**Calculated values of lattice parameter a, density and net spin moment per atom for crystals of the Cu3Au type that contain nickel**

For 6 crystals of the Cu3Au type that contain nickel, we calculated the lattice parameter a, density and net spin moment per atom with LDA, using VASP. The results are given below. No calculation enters the mean atomic mass, which is fixed by the chemical formula.

```
crystal  a (Å)  mean atomic mass (u)  density (g/cm³)  net moment per atom (μB)
Ni3Au     3.61                  93.3            13.20                      0.38
Ni3Pt     3.57                  92.8            13.58                      0.46
Ni3Pd     3.55                  70.6            10.48                      0.57
FeNi3     3.45                  58.0             9.39                      1.14
CoNi3     3.43                  58.8             9.70                      0.87
AlNi3     3.48                  50.8             7.97                      0.13
```

The largest lattice parameter a in the set belongs to Ni3Au, at 3.61 Å, while CoNi3 has the smallest lattice parameter a, at 3.43 Å. Crystals with a higher mean atomic mass tend to have a larger lattice parameter a as well. Compared with AlNi3, CoNi3 has a higher mean atomic mass (58.8 u against 50.8 u) but a smaller lattice parameter a (3.43 Å against 3.48 Å), contrary to the trend.